For 15 films with (101) faces we calculated surface energy, minimum direct gap and electron affinity with PBE, using VASP 6.6.1, and collected the results in the table.

```
crystal,crystal structure,film,surface energy (J/m²),minimum direct gap (eV),electron affinity (eV)
SnO2(101),rutile,10.8 Å,1.38,0.61,6.635
Cs2SnI4Br2(101),I4/mmm,13.6 Å,0.04,0.66,5.029
PtS(101),P4_2/mmc,12.2 Å,0.75,0.48,4.963
In2CdSe4(101),I-42m,15.9 Å,0.38,0.85,4.899
Cu2HgI4(101),I-42m,11.1 Å,0.06,0.95,4.324
TlSe(101),I4/mcm,10.8 Å,0.26,0.96,4.201
MgZnO2(101),I4_1/amd,7.7 Å,1.15,1.87,4.048
InTe(101),I4/mcm,8.3 Å,0.30,0.86,3.931
CaCdF4(101),P4/mmm,12.7 Å,0.34,4.24,3.867
Bi2TeO2(101),I4/mmm,3.8 Å,0.31,1.34,3.690
Bi2SO2(101),I4/mmm,3.7 Å,0.25,2.23,3.385
HfO2(101),P4_2/nmc,11.9 Å,1.13,4.33,2.557
NaGaSe2(101),I4/mcm,4.9 Å,0.14,1.95,2.553
MgF2(101),rutile,5.2 Å,0.68,5.93,2.502
Li4WO4(101),I4/m,5.9 Å,0.43,1.43,2.270
```

In most pairs, the crystal with the larger minimum direct gap has the smaller electron affinity. CaCdF4(101) and Li4WO4(101) go against this. The minimum direct gap is 4.24 eV for CaCdF4(101) and 1.43 eV for Li4WO4(101), while the electron affinity is 3.867 eV for CaCdF4(101) and 2.270 eV for Li4WO4(101), so CaCdF4(101) has the larger electron affinity despite its larger minimum direct gap. The minimum direct gap ranges from 0.48 eV for PtS(101) up to 5.93 eV for MgF2(101).